For 10 crystals of space group F-43m, we calculated the net spin moment per atom, degree of spin polarisation near the Fermi level and density of states near the Fermi level using PBE as implemented in FLEUR MaX-R8.1, and the results are collected here. The geometries used here come from earlier relaxations with PBEsol. We list the mean atomic mass for reference. It follows from the formula.

```
crystal   net moment per atom (μB)  degree of spin polarisation (%)  DOS within 0.2 eV of the Fermi level (states/eV per atom)  mean atomic mass (u)
MnGaFeCo                       0.8                             89.5                                                      0.971                 59.86
MnInNiAu                       1.0                             29.4                                                      0.566                106.36
MnFeCoSn                       1.0                             70.7                                                      0.789                 72.11
MnInNiPd                       1.1                             28.6                                                      0.569                 83.72
AlCoNiCu                       0.2                             56.3                                                      1.201                 52.04
MnFeCoGe                       1.0                             90.7                                                      0.599                 60.59
ErAg4Re                        0.6                             83.3                                                      3.080                130.83
InCoNiCu                       0.3                             66.8                                                      1.399                 74.00
GaCoNiCu                       0.2                             56.0                                                      1.198                 62.72
Co2AgSn                        0.7                             71.2                                                      1.346                 86.11
```

For the 3 crystals that contain copper, the net spin moment per atom averages 0.2 μB. The other crystals average 0.9 μB. Crystals with a larger net spin moment per atom tend to have a lower density of states near the Fermi level. The trend does not hold for ErAg4Re and AlCoNiCu. Although ErAg4Re has the larger net spin moment per atom (0.6 μB versus 0.2 μB), its density of states near the Fermi level of 3.080 states/eV per atom is higher than the 1.201 states/eV per atom of AlCoNiCu.